**Calculated change in volume per atom and distance to the site's neighbours for point defects in crystals that contain phosphorus**

Here are the change in volume per atom and distance to the site's neighbours for 10 point defects in crystals that contain phosphorus. All values were calculated with r2SCAN, using the unnamed code.

| crystal | crystal structure | defect | change in volume (%) | mean distance to neighbours (Å) |
|---|---|---|---|---|
| GaIn6P7 | R3m | 16.7% Ge | -2.2 | 2.42 |
| AlGa5P3N3 | P3m1 | C-doped, cell of 36 atoms | -0.2 | 2.05 |
| AlGaInSb2P | C222_1 | Ni-doped, cell of 24 atoms | -1.6 | 2.48 |
| Ga2In2As3P | R3m | Hg-doped, cell of 32 atoms | -0.4 | 2.58 |
| Al2GaAs2P | Cm | Se-doped, cell of 36 atoms | 0.5 | 2.54 |
| ZnSnP2 | I-42d | 25% Te | 5.0 | 2.82 |
| ZnCdSi2P4 | I-4 | Sb-doped, cell of 40 atoms | 2.1 | 2.68 |
| Ga6AsP5 | P3m1 | 5% Ge | 0.5 | 2.41 |
| MoP | WC type | Au-doped, cell of 36 atoms | 1.3 | 2.55 |
| Ga3As2P | P3m1 | 25% Bi, +0.5% biaxial strain in the (0001) plane | 3.2 | 2.64 |

On the whole, the distance to the site's neighbours tends to be larger where the change in volume per atom is larger. This does not hold for Ga6AsP5 with 5% Ge and Hg-doped Ga2In2As3P. Although Ga6AsP5 with 5% Ge has a larger change in volume per atom, 0.5 % against -0.4 %, its distance to the site's neighbours of 2.41 Å is smaller than the 2.58 Å of Hg-doped Ga2In2As3P. The smallest distance to the site's neighbours belongs to C-doped AlGa5P3N3, at 2.05 Å. The largest belongs to ZnSnP2 with 25% Te, at 2.82 Å.